**Density and lattice parameter a of crystals of space group P3m1 that contain selenium**

The calculations cover 11 crystals of space group P3m1 that contain selenium. They were run with PBE+D3(BJ) in GPAW 26.7.0. The table collects the resulting density and lattice parameter a. Unlike the other columns, the mean atomic mass is not computed. It is taken from the formula.

| crystal | mean atomic mass (u) | density (g/cm³) | a (Å) |
|---|---|---|---|
| WSnSe3S | 95.3 | 7.34 | 3.43 |
| TiPtSe2S2 | 77.5 | 6.42 | 3.54 |
| TiPtSe3S | 85.3 | 7.05 | 3.60 |
| TaBiTe2Se2 | 133.8 | 8.57 | 3.63 |
| Hf2TiTe2Se4 | 108.4 | 7.34 | 3.69 |
| HfPtSe3S | 107.1 | 8.08 | 3.69 |
| ZrPtSe3S | 92.5 | 7.06 | 3.70 |
| Hf2TeSe2S | 112.4 | 7.61 | 3.71 |
| HfTeSe | 128.4 | 8.07 | 3.79 |
| Bi2TeSe | 156.1 | 8.32 | 4.32 |
| Ta3Bi3Te4Se2 | 153.2 | 9.33 | 4.57 |

The largest lattice parameter a in the table is that of Ta3Bi3Te4Se2. The smallest is that of WSnSe3S. A higher mean atomic mass usually means a larger lattice parameter a in this table. The link is a tendency, not an exact one.

TaBiTe2Se2 and ZrPtSe3S do not fit the tendency. TaBiTe2Se2 has a higher mean atomic mass (133.8 u, against 92.5 u for ZrPtSe3S). Its lattice parameter a is smaller all the same (3.63 Å, against 3.70 Å). WSnSe3S and TiPtSe3S give another counterexample. Here WSnSe3S has a higher mean atomic mass than TiPtSe3S, at 95.3 u versus 85.3 u. But the lattice parameter a of WSnSe3S is smaller, at 3.43 Å versus 3.60 Å. The 3 crystals that contain bismuth have a mean lattice parameter a of 4.17 Å. The others have a mean of 3.64 Å.